### Computed formation energy and maximum atomic spin moment for crystals that contain oxygen

For this table we took 9 crystals that contain oxygen and ran PBE+U calculations in VASP to get their formation energy and maximum atomic spin moment. The mean atomic mass was simply worked out from each formula and was not part of the calculated results.

| crystal | formation energy (eV/atom) | max. spin moment of an atom (μB) | mean atomic mass (u) |
|---|---|---|---|
| Mn2Ag4O5 (Fddd) | −0.97 | 3.86 | 56.5 |
| MnSnPbO5 (C2/m) | −1.60 | 3.07 | 57.6 |
| KInCoO3 (Cmcm) | −1.62 | 2.69 | 43.5 |
| Mn3Bi2O8 (Cmce) | −1.78 | 3.85 | 54.7 |
| BaV4Cu3O12 (R-3) | −2.04 | 1.05 | 36.2 |
| Li3Cr2NiO6 (C2/m) | −2.12 | 2.81 | 23.3 |
| Ba3CrPdO6 (C2/c) | −2.35 | 3.66 | 60.6 |
| SrTi2Co2O8 (R-3) | −2.56 | 0.00 | 33.0 |
| Lu2V2O7 (Fd-3m) | −3.27 | 1.03 | 51.3 |

The largest maximum atomic spin moment in the table belonged to Mn2Ag4O5 (3.86 μB), and the smallest maximum atomic spin moment belonged to SrTi2Co2O8 (0.00 μB). There was a rough trend: a higher formation energy tended to come with a larger maximum atomic spin moment. KInCoO3 and Ba3CrPdO6 were among the cases that broke the trend. With −1.62 eV/atom, KInCoO3 had a formation energy that was higher than the −2.35 eV/atom of Ba3CrPdO6, and still its maximum atomic spin moment of 2.69 μB was smaller than the 3.66 μB of Ba3CrPdO6. Among the 3 crystals that contain manganese, the average maximum atomic spin moment was 3.59 μB, against 1.87 μB among all the others.